# Calculated lattice parameter a, formation energy and product of resistivity and mean free path of crystals of space group P4mm that contain tungsten

Table 1 lists the lattice parameter a, formation energy and product of resistivity and mean free path of 12 crystals of space group P4mm that contain tungsten, calculated at the r2SCAN level with the unnamed code. Unlike the other columns, the mean atomic mass is obtained from the formula rather than from the calculations. Whether each of these crystals can actually be made is not established by such calculations. Some are known only on paper.

```
crystal	a (Å)	formation energy (eV/atom)	resistivity × mean free path (×10⁻¹⁶ Ω m²)	mean atomic mass (u)
TiAlWMo	3.23	-0.220	18.710	88.66
TiCuIrW	3.15	-0.168	13.155	121.87
AlRhRuW	2.87	-0.497	8.132	103.70
NbAlRhW	3.19	-0.296	11.154	101.66
TiCuPtW	3.21	-0.177	10.749	122.58
TaCuW2	3.22	0.156	19.708	153.04
TiCuRhW	3.13	-0.155	12.750	99.54
WMoSi2Ge2	3.26	-0.161	59.619	80.20
TaNbRu3W	2.99	-0.131	9.971	126.82
TiTaAlW	3.28	-0.249	18.513	109.91
TiAgRuW	3.10	0.037	15.929	110.16
TiNbAlW	3.28	-0.253	23.262	87.90
```

The product of resistivity and mean free path ranges from 8.132 ×10⁻¹⁶ Ω m² for AlRhRuW to 59.619 ×10⁻¹⁶ Ω m² for WMoSi2Ge2. With few exceptions, the lattice parameter a is larger where the product of resistivity and mean free path is larger. For TiAgRuW and TiCuPtW, the trend does not hold: the product of resistivity and mean free path is 15.929 ×10⁻¹⁶ Ω m² for TiAgRuW and 10.749 ×10⁻¹⁶ Ω m² for TiCuPtW, whereas the lattice parameter a is 3.10 Å and 3.21 Å, respectively, so the lattice parameter a of TiAgRuW is smaller.